Band gap and effective hole mass in crystals that contain mercury

This table covers 8 crystals that contain mercury. It shows band gap and effective hole mass. Each value is a TASK result from VASP. Before these calculations, the crystal structures had been relaxed with another method, r2SCAN. These results say nothing about whether the crystals can all be made. Some are known only on paper.

```
crystal,structure,band gap (eV),hole mass (mₑ)
Ag2HgSnS4,Ama2,0.420,0.392
AlHgSbS,R3m,0.488,0.225
ZnCdHgTe3,Imm2,1.136,0.193
ZnCdHgSe3,Imm2,1.207,0.260
Zn3Hg3Se2S4,P3m1,1.272,0.391
ZnCdHgS3,Imm2,1.848,0.401
Zn3HgS4,P3m1,2.054,0.620
MgHgO2,R-3m,2.777,1.420
```

Of all the crystals here, MgHgO2 has the largest effective hole mass. Its value is 1.420 mₑ. The smallest effective hole mass is that of ZnCdHgTe3, 0.193 mₑ. Effective hole mass and band gap tend to move together. Where the effective hole mass is larger, the band gap is mostly larger. Not every crystal fits. Ag2HgSnS4 has a larger effective hole mass than ZnCdHgTe3 (0.392 mₑ against 0.193 mₑ), but a smaller band gap (0.420 eV against 1.136 eV). Here is a group series: ZnCdHgS3 0.401 mₑ, ZnCdHgSe3 0.260 mₑ, ZnCdHgTe3 0.193 mₑ. The effective hole mass decreases from each crystal to the next.